The table lists the mean nearest-neighbour distance, band gap, density and lattice parameter c of 8 crystals of space group C2/m that contain tin, as calculated with vdW-DF-cx in SIESTA 5.4.2.

| crystal | mean nearest-neighbour distance (Å) | band gap (eV) | density (g/cm³) | c (Å) |
|---|---|---|---|---|
| Sr2HfSnO6 | 2.158 | 3.8 | 6.93 | 5.82 |
| Ca2HfSnO6 | 2.120 | 3.6 | 6.11 | 5.66 |
| HfSnPb2O6 | 2.182 | 2.3 | 9.64 | 5.86 |
| GeSnO3 | 1.964 | 0.6 | 5.90 | 7.34 |
| GeSnSb4Te8 | 3.038 | 0.1 | 6.32 | 7.53 |
| SiGeSn2 | 2.558 | 0.0 | 4.92 | 6.16 |
| HfSnS4 | 2.565 | 0.0 | 5.26 | 6.40 |
| Hf3SnSe8 | 2.638 | 0.0 | 7.10 | 5.92 |

The 4 crystals that contain oxygen have a mean band gap of 2.6 eV, against 0.0 eV for the remaining crystals. In general, the band gap is smaller where the mean nearest-neighbour distance is larger. One exception is given by Sr2HfSnO6 and GeSnO3, with values of mean nearest-neighbour distance of 2.158 Å and 1.964 Å and values of band gap of 3.8 eV and 0.6 eV. Here the crystal with the larger mean nearest-neighbour distance, Sr2HfSnO6, has the larger band gap.